Single layers: band gap, electron affinity and mean nearest-neighbour distance

Below are the band gap, electron affinity and mean nearest-neighbour distance of 7 single layers. All values come from revPBE calculations run in Quantum ESPRESSO 7.5.

```json
[
  {"crystal": "ZrMo2O8", "band gap (eV)": 3.24, "electron affinity (eV)": 5.472, "mean nearest-neighbour distance (Å)": 1.79},
  {"crystal": "InCl", "band gap (eV)": 2.98, "electron affinity (eV)": 2.277, "mean nearest-neighbour distance (Å)": 2.87},
  {"crystal": "InBr", "band gap (eV)": 2.63, "electron affinity (eV)": 2.479, "mean nearest-neighbour distance (Å)": 3.05},
  {"crystal": "HfNCl", "band gap (eV)": 2.40, "electron affinity (eV)": 4.321, "mean nearest-neighbour distance (Å)": 2.35},
  {"crystal": "InI", "band gap (eV)": 2.38, "electron affinity (eV)": 2.601, "mean nearest-neighbour distance (Å)": 3.29},
  {"crystal": "HfBrN", "band gap (eV)": 2.07, "electron affinity (eV)": 4.178, "mean nearest-neighbour distance (Å)": 2.40},
  {"crystal": "HfIN", "band gap (eV)": 1.09, "electron affinity (eV)": 3.962, "mean nearest-neighbour distance (Å)": 2.46}
]
```

The electron affinity is largest for ZrMo2O8 (5.472 eV) and smallest for InCl (2.277 eV). Broadly speaking, the crystals whose electron affinity is larger are the ones whose mean nearest-neighbour distance is smaller. For InI against InCl it works the other way: the larger electron affinity belongs to InI (2.601 eV against 2.277 eV), but the mean nearest-neighbour distance of InI is larger (3.29 Å against 2.87 Å). The 3 crystals that contain indium have a mean electron affinity of 2.452 eV, compared with 4.483 eV for the others.